Calculated values of lattice parameter c and mean nearest-neighbour distance are reported here for 15 crystals with the hcp structure. All calculations used SCAN as implemented in GPAW.

```
crystal  c (Å)  mean nearest-neighbour distance (Å)
Y         5.70                               3.5507
Tl        5.43                               3.3999
In        5.32                               3.2921
Sn        5.31                               3.3078
Nb        5.28                               2.8378
Sc        5.18                               3.2264
Zr        5.15                               3.1814
Ta        5.13                               2.8527
Hf        4.99                               3.0938
Al        4.83                               2.8026
Ag        4.78                               2.8789
Ti        4.63                               2.8648
Ru        4.24                               2.6319
Cu        4.16                               2.5175
Ni        4.08                               2.4336
```

Lattice parameter c and mean nearest-neighbour distance tend to move together here. Crystals with a larger lattice parameter c mostly show a larger mean nearest-neighbour distance. Compared with Hf, Nb has a larger lattice parameter c (5.28 Å against 4.99 Å) but a smaller mean nearest-neighbour distance (2.8378 Å against 3.0938 Å), contrary to the tendency. Ta and Ag also depart from the tendency. Ta has the larger lattice parameter c, 5.13 Å compared with 4.78 Å, but its mean nearest-neighbour distance of 2.8527 Å is smaller than the 2.8789 Å of Ag. The lattice parameter c ranges from 4.08 Å for Ni to 5.70 Å for Y.